Below are the Poisson's ratio, maximum zone-centre phonon frequency without LO shift, elastic constant C11 and transverse speed of sound of 9 crystals of three elements. These were computed, not measured. We used rigid-ion Morse as run in LAMMPS 22 Jul 2025.

```
crystal          structure  Poisson's ratio  max. phonon at Γ, no LO shift (cm⁻¹)  C11 (GPa)  transverse speed of sound (km/s)
Mg2SiO4             spinel           0.2705                                 881.2     298.27                               5.4
ScAlO3                 R3c           0.2849                                 826.6     408.27                               5.2
Mg4ZnO5               R-3m           0.2509                                 718.7     312.44                               4.9
Mg3ZnO4              Pm-3m           0.2505                                 654.4     299.80                               4.8
SrTiO3    cubic perovskite           0.2605                                 689.1     255.17                               4.4
ZrMnO3                 R3c           0.2758                                 872.5     288.13                               4.2
BaTiO3    cubic perovskite           0.2716                                 643.6     227.46                               3.8
Mg2Ge3O8            P6_3mc           0.3226                                 915.2     359.03                               3.7
Sc2ZnO4                R3m           0.3515                                 882.5     276.87                               3.6
```

We saw a tendency in the table. Where the maximum zone-centre phonon frequency without LO shift was higher, the Poisson's ratio was mostly higher too. Mg4ZnO5 went against this. Its maximum zone-centre phonon frequency without LO shift was higher than that of BaTiO3 (718.7 cm⁻¹ against 643.6 cm⁻¹). Yet its Poisson's ratio was lower: 0.2509 against 0.2716.

Mg2SiO4 and ScAlO3 also broke the trend. The maximum zone-centre phonon frequency without LO shift of Mg2SiO4 was 881.2 cm⁻¹, and that of ScAlO3 was 826.6 cm⁻¹. So Mg2SiO4 had the higher maximum zone-centre phonon frequency without LO shift. Even so, its Poisson's ratio of 0.2705 was lower than the 0.2849 of ScAlO3. The maximum zone-centre phonon frequency without LO shift was almost equal for Mg2SiO4 (881.2 cm⁻¹) and Sc2ZnO4 (882.5 cm⁻¹). The Poisson's ratio was not: 0.2705 and 0.3515. Of all the crystals, Mg2Ge3O8 reached the highest maximum zone-centre phonon frequency without LO shift: 915.2 cm⁻¹. BaTiO3 had the lowest maximum zone-centre phonon frequency without LO shift: 643.6 cm⁻¹.